**Calculated maximum atomic spin moment and mean nearest-neighbour distance for crystals that contain chromium**

Calculated with r2SCAN in VASP, the maximum atomic spin moment and mean nearest-neighbour distance of 10 crystals that contain chromium are collected in the table below.

```
crystal           structure  max. spin moment of an atom (μB)  mean nearest-neighbour distance (Å)
Hf2Cr3CN4              R-3m                               2.9                                 2.17
SrCrInO4               I4mm                               2.7                                 2.02
Hf3CrN4              P4/mmm                               3.1                                 2.15
Cr2FeS4              spinel                               3.4                                 2.33
KCrH3      cubic perovskite                               3.8                                 2.10
TiCrCuS4               Imma                               3.0                                 2.30
CsCrCl3                C2/m                               3.7                                 2.64
ZnCr4CoO8             F-43m                               2.9                                 1.98
TiCrCN                   Cm                               2.5                                 2.10
CrRu2Si             Heusler                               2.2                                 2.55
```

The mean nearest-neighbour distance ranges from 1.98 Å for ZnCr4CoO8 to 2.64 Å for CsCrCl3. The mean nearest-neighbour distance and the maximum atomic spin moment vary here without an evident connection.